This table holds calculated values of the band gaps for 9 crystals of space group P-4m2 that contain sulfur. The calculations were done in FLEUR at the PBEsol level. The crystal structures were not relaxed with the same method. That step had already been done with r2SCAN. The mean atomic mass is simply worked out from the formula, so it is not a result of the calculations.

| crystal | mean atomic mass (u) | band gap (eV) |
|---|---|---|
| Hg2SeS | 128 | 0.000 |
| TlCuS2 | 83 | 0.000 |
| CuInS2 | 61 | 0.000 |
| Pb2SeS | 131 | 0.364 |
| HgPbS2 | 118 | 0.463 |
| Al3CuAs2S2 | 45 | 1.132 |
| Be2SeS | 32 | 2.373 |
| Mg2SeS | 40 | 2.712 |
| Ca2SeS | 48 | 2.942 |

Crystals with a larger band gap mostly have a lower mean atomic mass, although this is a tendency rather than a strict rule. Compare Pb2SeS with TlCuS2. Although the band gap of Pb2SeS (0.364 eV) is larger than that of TlCuS2 (0.000 eV), the mean atomic mass of Pb2SeS (131 u) is higher than that of TlCuS2 (83 u).

Band gaps calculated with PBEsol are usually smaller than measured ones.